Calculations with r2SCAN in GPAW 26.7.0 yielded the lattice parameter c and band gap of 8 crystals of space group P4mm that contain selenium, which are listed below.

\begin{tabular}{lrr}
\hline
crystal & c (Å) & band gap (eV) \\
\hline
K2Ag2TeSe & 7.807 & 1.067 \\
K2Cu2TeSe & 7.579 & 0.937 \\
Na2Cu2TeSe & 6.980 & 0.724 \\
LiBiSe2 & 5.978 & 0.392 \\
TiPbSe3 & 5.936 & 0.147 \\
SrHfSb2Se2 & 9.092 & 0.000 \\
Cu2Ag2TeSe & 6.254 & 0.000 \\
GaTlTeSe & 9.063 & 0.000 \\
\hline
\end{tabular}

The band gap and the lattice parameter c appear to be unrelated in this table.